A table of band gap, electron affinity and ionisation energy for films with (110) faces

The table below lists the band gap, electron affinity and ionisation energy of 18 films with (110) faces, all calculated with LDA in GPAW. The geometries come from an earlier relaxation with PBE.

```
crystal        crystal structure                    film  band gap (eV)  electron affinity (eV)  ionisation energy (eV)
HfSiO4(110)             I4_1/amd                   4.7 Å            3.7                   4.425                    8.14
Na2Te(110)          antifluorite                  12.9 Å            1.8                   3.018                    4.82
ZnSe(110)            zinc blende                   6.1 Å            1.8                   4.191                    5.95
SiO2(110)                 C222_1                  13.2 Å            1.6                   4.828                    6.42
CdS(110)             zinc blende                   8.4 Å            1.5                   4.765                    6.23
ZnTe(110)            zinc blende                  10.9 Å            1.4                   3.978                    5.42
Sn(110)                  diamond         4.7 Å, H-capped            1.1                   3.990                    5.11
InCuSe2(110)               I-42d                   4.1 Å            1.1                   4.445                    5.56
CdTe(110)            zinc blende                  11.7 Å            1.1                   4.426                    5.49
Ga2SbP(110)               Pmn2_1                  10.7 Å            0.9                   4.104                    4.97
SiGe(110)            zinc blende        15.8 Å, H-capped            0.8                   3.742                    4.55
Pb5Se3S2(110)               C2/m                  12.3 Å            0.8                   4.034                    4.84
AlAs(110)            zinc blende                  10.1 Å            0.8                   4.746                    5.52
InSb(110)            zinc blende                   9.3 Å            0.6                   4.186                    4.79
Hg3TeSe2(110)                  –  7 Å, Se at the surface            0.5                   5.107                    5.59
InAs(110)            zinc blende                  13.1 Å            0.4                   4.683                    5.05
GaSb(110)            zinc blende                  11.0 Å            0.4                   4.381                    4.74
Al2B5N7(110)                   –  9 Å, Al at the surface            0.2                   2.863                    3.10
```

At the top end of the electron affinity range sits Hg3TeSe2(110) with 5.107 eV, and at the bottom end sits Al2B5N7(110) with 2.863 eV. On the whole, ionisation energy and electron affinity go together here: where the ionisation energy is higher, the electron affinity is usually larger too. Exceptions exist. For ZnTe(110), the ionisation energy is 5.42 eV and the electron affinity 3.978 eV, for GaSb(110) they are 4.74 eV and 4.381 eV, so the ionisation energy of ZnTe(110) is higher while its electron affinity is smaller. Likewise, the ionisation energy of ZnSe(110) (5.95 eV) is higher than that of InAs(110) (5.05 eV), yet the electron affinity of ZnSe(110) is smaller, at 4.191 eV against 4.683 eV. Na2Te(110) and Pb5Se3S2(110) have nearly the same ionisation energy (4.82 eV and 4.84 eV), but their electron affinity differs clearly: 3.018 eV against 4.034 eV.